The table below lists mean nearest-neighbour distance, band gap, elastic constant C11 and density of states near the Fermi level for 6 crystals that contain selenium. All values were calculated with r2SCAN+D3(BJ) in VASP.

| crystal | structure | mean nearest-neighbour distance (Å) | band gap (eV) | C11 (GPa) | DOS within 0.2 eV of the Fermi level (states/eV per atom) |
|---|---|---|---|---|---|
| PtSe2 | CdI2 type | 2.514 | 0.00 | 182.98 | 0.16 |
| NiSe2 | P6_3mc | 2.374 | 0.00 | 159.01 | 0.42 |
| TaPtSe4 | P-3m1 | 2.551 | 0.00 | 141.74 | 0.36 |
| TiSeS | P-3m1 | 2.482 | 0.00 | 136.68 | 0.22 |
| TiSeS | P3m1 | 2.457 | 0.00 | 135.29 | 0.17 |
| TiSe2 | CdI2 type | 2.546 | 0.00 | 121.61 | 0.23 |

The elastic constant C11 ranges from 121.61 GPa for TiSe2 to 182.98 GPa for PtSe2. No clear link between the mean nearest-neighbour distance and the elastic constant C11 appears in these results. Mean elastic constant C11: 131.19 GPa for the 3 crystals that contain titanium, 161.24 GPa for the rest.